For 10 crystals that contain cobalt, the net spin moments per atom listed here were obtained from calculations with r2SCAN, carried out in VASP. These calculations start from structures that had been relaxed with PBE+U. The column of mean atomic mass is derived from the chemical formulae rather than from the calculations.

| crystal | mean atomic mass (u) | net moment per atom (μB) |
|---|---|---|
| Co2Ag14O9 (P-3) | 70.88 | 0.297 |
| SrCoSn2O6 (C2/c) | 48.00 | 0.300 |
| LuCoF6 (P4_2/mcm) | 43.49 | 0.500 |
| CsMnCoF5 (Imma) | 42.72 | 0.250 |
| NbCoO2F2 (C2/c) | 36.97 | 0.333 |
| KInCoF6 (Imma) | 36.32 | 0.333 |
| MnCo6O8 (R-3m) | 35.77 | 0.200 |
| Rb2NaCo3F12 (C2/m) | 33.26 | 0.222 |
| Mg3CoGe2O8 (P2_1/c) | 28.94 | 0.214 |
| MnCo3P4O16 (Pm) | 25.48 | 0.167 |

Of the crystals in the table, LuCoF6 has the largest net spin moment per atom, at 0.500 μB, and MnCo3P4O16 the smallest, at 0.167 μB. As a rule, the net spin moment per atom and the mean atomic mass rise together in this table, although individual crystals may depart from this. An exception is found in NbCoO2F2 and Co2Ag14O9. The net spin moment per atom of NbCoO2F2 is larger (0.333 μB against 0.297 μB), but its mean atomic mass, at 36.97 u, is lower than that of Co2Ag14O9, at 70.88 u. A further exception is found in KInCoF6 and CsMnCoF5: KInCoF6 has the larger net spin moment per atom (0.333 μB against 0.250 μB), yet its mean atomic mass (36.32 u) is lower than that of CsMnCoF5 (42.72 u). Co2Ag14O9 and SrCoSn2O6 have nearly the same net spin moment per atom (0.297 μB and 0.300 μB) but clearly different values of mean atomic mass (70.88 u and 48.00 u).